The table lists the Debye temperature and mean nearest-neighbour distance of 17 crystals of four elements, all calculated with PET-OMat-S in UPET 0.3.1.

```
crystal,structure,elastic Debye temperature (K),mean nearest-neighbour distance (Å)
Ti3CrCN3,Cm,834.46,2.07
Al3GaB2P6,P31m,594.79,2.15
TaNbCN,Pma2,540.52,2.22
BaSrZr2O6,P4/mmm,535.12,2.27
Al2In2AsN5,R3m,430.62,1.99
PrVSO2,P4/mmm,421.45,2.25
Ta2W3MoN6,P3m1,303.56,1.99
MnAlSbS,R3m,263.67,2.45
Hf2AlAsTe2,P-4m2,244.83,2.83
MgBe4CdTe6,P3,238.74,2.52
Al4In4Sb5As3,P3m1,231.18,2.68
ZnCdHgS3,Cm,229.49,2.44
BaCaLi2Bi2,P-3m1,213.72,3.09
Zn5Hg2Te6S,R3m,180.36,2.65
HgPdPtTe3,C2/m,157.24,2.70
Cd5HgTe4Se2,P3m1,156.87,2.78
Cs2MgTiBr6,P-3m1,110.30,2.94
```

As the Debye temperature grows, the mean nearest-neighbour distance tends to fall, though not in every case. Compare Hf2AlAsTe2 and Zn5Hg2Te6S: the Debye temperature is 244.83 K for Hf2AlAsTe2 and 180.36 K for Zn5Hg2Te6S, while the mean nearest-neighbour distance is 2.83 Å and 2.65 Å. Against the tendency, the mean nearest-neighbour distance of Hf2AlAsTe2 is larger. Likewise, TaNbCN has a higher Debye temperature than Ta2W3MoN6 (540.52 K against 303.56 K), and still its mean nearest-neighbour distance is larger: 2.22 Å for TaNbCN, 1.99 Å for Ta2W3MoN6.